We report here the electron affinity and band gap of 14 films with (010) faces, as calculated at the AM05 level in SIESTA 5.4.2. The structures were not relaxed in this step but had already been optimised with PBE.

```
crystal           crystal structure                    film  electron affinity (eV)  band gap (eV)
HfO2(010)                    P2_1/c                   7.8 Å                     1.2           2.34
Sc2AlIn2N5(010)                Imm2                   6.9 Å                     3.1           0.90
Ga2S3(010)                       Cc                  13.1 Å                     4.1           1.77
La2YSc2InN6(010)                  –  7 Å, La at the surface                     1.2           0.32
Li2PdO2(010)                   Immm                   5.7 Å                     3.3           0.86
NaAlO2(010)                  Pna2_1                  10.6 Å                     2.4           3.08
Al2GaAs2P(010)                 Imm2                  12.0 Å                     4.0           1.13
Ga3SbAs2(010)                  Imm2                  12.5 Å                     3.9           0.64
Ba2LaNbO6(010)                 C2/m                   9.2 Å                     2.4           2.35
Ga3AlAs4(010)                    Cm                  10.2 Å                     4.0           0.89
AlGaIn2N4(010)                   Cm                   6.7 Å                     4.2           1.09
Y3Sc2InN6(010)                    –   7 Å, Y at the surface                     2.3           0.67
AlGa4As5(010)                    Cm                   8.2 Å                     3.8           1.17
GaInAsP(010)                 Pmc2_1                  14.3 Å                     3.9           0.84
```

Of the crystals considered, NaAlO2(010) has the largest band gap, at 3.08 eV, whereas La2YSc2InN6(010), at 0.32 eV, has the smallest. We find no evident correlation between the band gap and the electron affinity across these crystals. Crystals that contain oxygen, of which there are 4, show a mean band gap of 2.16 eV, against 0.94 eV for the rest of the table.